## Silicon vacancies and their calculated defect formation energy and density of states near the Fermi level

Below are calculated values of the defect formation energy and density of states near the Fermi level for 17 silicon vacancies, obtained with PBEsol in GPAW 26.7.0.

```
crystal,crystal structure,defect,defect formation energy (eV),DOS within 0.4 eV of the Fermi level (states/eV per atom)
ZrCuSiAs,P4/nmm,"Si vacancy, cell of 31 atoms",2.14,0.221
Sr5Si3,I4/mcm,"Si vacancy (8-fold site), cell of 31 atoms",1.57,0.485
ZrTiSi4,Amm2,"Si vacancy (site 4 of 4), cell of 29 atoms",1.75,0.299
SiGe7,R3,"Si vacancy, cell of 31 atoms",1.76,0.230
Ta3NbSi4C8,I-4m2,"Si vacancy, cell of 31 atoms",2.32,0.361
HfTi3Si4,Pm,"Si vacancy (site 3 of 4), cell of 31 atoms",3.03,0.530
Pt2Si,I4/mmm,"Si vacancy, cell of 23 atoms",2.76,0.296
W3MoSi7Ge,Cm,"Si vacancy (site 7 of 7), cell of 35 atoms",2.90,0.314
Si5Ge6C,P3m1,"Si vacancy (site 5 of 5), cell of 35 atoms",2.70,0.208
HfTiSi4,Amm2,"Si vacancy (site 2 of 4), cell of 29 atoms",0.98,0.286
Co2NiSi6,P-3m1,"Si vacancy (next to 3 Co, 1 Ni and 6 Si), cell of 35 atoms",2.51,0.298
WSiC2,P3m1,"Si vacancy, cell of 35 atoms",4.46,0.329
CoNi2Si6,P-3m1,"Si vacancy (next to 1 Co and 3 Ni), cell of 35 atoms",1.86,0.250
Si,I4_1/amd,"Si vacancy, cell of 31 atoms",1.11,0.368
CoNi3Si8,Pm-3m,"Si vacancy, cell of 23 atoms",1.74,0.263
TaSiC2,R3m,"Si vacancy, cell of 27 atoms",3.82,0.279
Si5Sn,P-3m1,"Si vacancy (site 2 of 5), cell of 35 atoms",1.23,0.187
```

The Si vacancy in WSiC2 stands out with the highest defect formation energy, 4.46 eV, whereas the lowest value, 0.98 eV, is found for the Si vacancy in HfTiSi4. We see no clear connection between the defect formation energy and the density of states near the Fermi level among these crystals. The 4 crystals that contain carbon have a mean defect formation energy of 3.33 eV, compared with 1.95 eV for the others. All defects are taken as neutral, with energies referred to atoms exchanged with the pure elements.